## Calculated maximum shift of a host atom and outward shift of the neighbours of point defects in crystals that contain nitrogen

For 9 point defects in crystals that contain nitrogen, the maximum shift of a host atom and outward shift of the neighbours were calculated with PET-OMat-S using UPET, and the results are given in the table.

```
crystal,crystal structure,defect,max. shift of a host atom (Å),mean outward shift of neighbours (Å)
AlGaIn2N4,I-4,"Al vacancy, cell of 31 atoms",0.32,0.317
AlIn5N6,P3m1,"In vacancy (site 2 of 5), cell of 35 atoms",0.21,0.182
GaAlN2,P3m1,"Ga vacancy (site 2 of 2), cell of 31 atoms",0.17,0.171
YScInN3,P3m1,"In-on-Sc antisite, cell of 24 atoms",0.07,0.050
ScAl2N3,P3m1,"N-on-Al antisite (site 2 of 2), cell of 24 atoms",0.30,0.033
Hf2Ti2CN3,R3m,"Hf-on-Ti antisite (next to 6 N), cell of 32 atoms",0.04,0.027
Al3Ga2InN6,Cm,"N vacancy (site 3 of 6), cell of 23 atoms",0.16,-0.019
HfTi2CN2,I4mm,"Ti-on-Hf antisite, cell of 30 atoms",0.03,-0.026
ZnGeN2,R3m,"N vacancy (next to 3 Ge and 1 Zn), cell of 27 atoms",0.07,-0.043
```

A broad positive relation between maximum shift of a host atom and outward shift of the neighbours is seen: the crystals with a larger maximum shift of a host atom mostly show a larger outward shift of the neighbours. Counter to the trend, the N-on-Al antisite in ScAl2N3 shows an outward shift of the neighbours of 0.033 Å, which is smaller than the 0.171 Å found for the Ga vacancy in GaAlN2, even though the N-on-Al antisite in ScAl2N3 has the larger maximum shift of a host atom (0.30 Å against 0.17 Å). Averaged over the 5 crystals that contain aluminium, the outward shift of the neighbours is 0.137 Å. For the other crystals, the average is 0.002 Å. Values of the outward shift of the neighbours range from -0.043 Å for the N vacancy in ZnGeN2 to 0.317 Å for the Al vacancy in AlGaIn2N4.